**Calculated maximum shift of a host atom, maximum gap near the Fermi level and outward shift of the neighbours for point defects in crystals that contain carbon**

This table covers 7 point defects in crystals that contain carbon. It gives their maximum shift of a host atom, maximum gap near the Fermi level and outward shift of the neighbours, calculated with PBE. The program was the unnamed code.

| crystal | crystal structure | defect | max. shift of a host atom (Å) | max. gap near the Fermi level (eV) | mean outward shift of neighbours (Å) |
|---|---|---|---|---|---|
| ScAl3C3 | P6_3/mmc | C vacancy (3-fold site), cell of 55 atoms | 0.2 | 0.4 | 0.10 |
| ScGa3C3 | P6_3/mmc | Ga vacancy (4-fold site), cell of 55 atoms | 0.3 | 0.5 | 0.08 |
| Si7SnC8 | Pm | Si-on-C antisite (site 3 of 8), cell of 32 atoms | 0.3 | 0.8 | 0.21 |
| GeC | wurtzite | C vacancy, cell of 47 atoms | 0.1 | 1.0 | -0.05 |
| Si4SnC5 | R3m | Sn-on-Si antisite (site 3 of 4), cell of 30 atoms | 0.3 | 1.1 | 0.21 |
| SiC | wurtzite | C-on-Si antisite, cell of 48 atoms | 0.2 | 2.3 | -0.22 |
| LiC | Immm | Li vacancy, −1% biaxial strain in the (001) plane, cell of 63 atoms | 0.3 | 3.3 | 0.10 |

There is no clear link between the maximum gap near the Fermi level and the outward shift of the neighbours in these data. The maximum gap near the Fermi level is largest for the Li vacancy in LiC, 3.3 eV, and smallest for the C vacancy in ScAl3C3, 0.4 eV.